The table below lists the band gap and density of 12 crystals that contain aluminium, calculated with r2SCAN in VASP.

```
crystal              band gap (eV)  density (g/cm³)
Al3GaAs3P (Pm)                 1.7            3.798
Ti2Al6CuPt3 (Cmmm)             0.0            8.579
AlGaIn2As2N2 (Pc)              0.0            5.540
Al3Ni4Sn (Im-3m)               0.0            7.111
YScAlN3 (Cm)                   0.8            4.897
Sc3Al (P6_3/mmc)               0.0            3.089
ThAl3 (P6_3/mmc)               0.0            6.130
Al2In4B2Sb3As5 (C2)            0.2            5.284
AlGa5N6 (Cm)                   2.7            5.650
Li3MgAl4 (P-4m2)               0.0            1.896
YSc2AlO6 (R-3)                 4.9            4.251
Li2AlPd (F-43m)                0.0            4.375
```

Of all entries, Ti2Al6CuPt3 shows the highest density, 8.579 g/cm³, and Li3MgAl4 the lowest, 1.896 g/cm³. No clear relation between the density and the band gap is apparent in these data. Comparable values of the density (5.540 g/cm³ for AlGaIn2As2N2, 5.650 g/cm³ for AlGa5N6) are accompanied by distinctly different values of the band gap (0.0 eV and 2.7 eV). Calculations of this kind do not establish whether all of these crystals can be made, and some of them exist only on paper.